Calculations with rev-vdW-DF2 in VASP supply the minimum direct gap, density and mean nearest-neighbour distance of the 13 crystals with the rock-salt structure shown below. The mean atomic mass is not a result of the calculations. It follows directly from the chemical formula.

| crystal | minimum direct gap (eV) | density (g/cm³) | mean atomic mass (u) | mean nearest-neighbour distance (Å) |
|---|---|---|---|---|
| BN | 5.822 | 3.84 | 12 | 1.7505 |
| MgS | 3.752 | 2.67 | 28 | 2.5990 |
| LiH | 3.114 | 0.82 | 4 | 2.0001 |
| SrS | 2.861 | 3.66 | 60 | 3.0064 |
| CaTe | 2.568 | 4.37 | 84 | 3.1693 |
| BaS | 2.215 | 4.34 | 85 | 3.1875 |
| ZnO | 2.116 | 6.76 | 41 | 2.1536 |
| BaSe | 2.108 | 5.00 | 108 | 3.2995 |
| TlI | 1.957 | 6.46 | 166 | 3.4920 |
| BaTe | 1.895 | 5.14 | 132 | 3.4982 |
| PbTe | 0.767 | 8.04 | 167 | 3.2577 |
| PbS | 0.393 | 7.49 | 120 | 2.9819 |
| PbSe | 0.341 | 8.09 | 143 | 3.0847 |

The mean nearest-neighbour distance ranges from 1.7505 Å for BN to 3.4982 Å for BaTe. In general, a larger mean nearest-neighbour distance is accompanied by a higher mean atomic mass, though the relation is not strict.

The tendency does not hold for CaTe and PbS. With a mean nearest-neighbour distance of 3.1693 Å, CaTe lies above PbS at 2.9819 Å, yet the mean atomic mass of CaTe is lower, with 84 u against 120 u. The series PbS 2.9819 Å, PbSe 3.0847 Å, PbTe 3.2577 Å differs in one element only, taken successively down a group, and the mean nearest-neighbour distance grows with each step.